The calculations covered 9 point defects in crystals that contain yttrium. They were done in the unnamed plane-wave code with PBEsol. The table records the distance to the site's neighbours and substitution energy for each.

| crystal | crystal structure | defect | mean distance to neighbours (Å) | substitution energy (eV) |
|---|---|---|---|---|
| Y2Ti2O7 | Fd-3m | P-doped, cell of 44 atoms | 2.3933 | 7.191 |
| YSc3InN5 | I4mm | C-doped, cell of 50 atoms | 2.3511 | 4.211 |
| YBi2BrO4 | P4/mmm | S-doped, cell of 32 atoms | 3.5781 | 2.488 |
| Y3InN4 | I4/mmm | Pb-doped, cell of 32 atoms | 2.5074 | 1.306 |
| Y3SnC | Pm-3m | Cd-doped, cell of 40 atoms | 3.4101 | 1.239 |
| YRu2Si2 | I4/mmm | Hf-doped, cell of 25 atoms | 3.1685 | 0.918 |
| LaYCuAuO4 | P-6m2 | Ag-doped, cell of 48 atoms | 1.9880 | 0.573 |
| YC2 | I4/mmm | B-doped, cell of 24 atoms | 1.4053 | 0.508 |
| LaYZn5Pd5 | P3m1 | Ga-doped, cell of 36 atoms | 2.6569 | -0.210 |

Distance to the site's neighbours and substitution energy showed no clear relation in this table. Neutral defects were used. Each energy counted atoms as exchanged with the pure elements.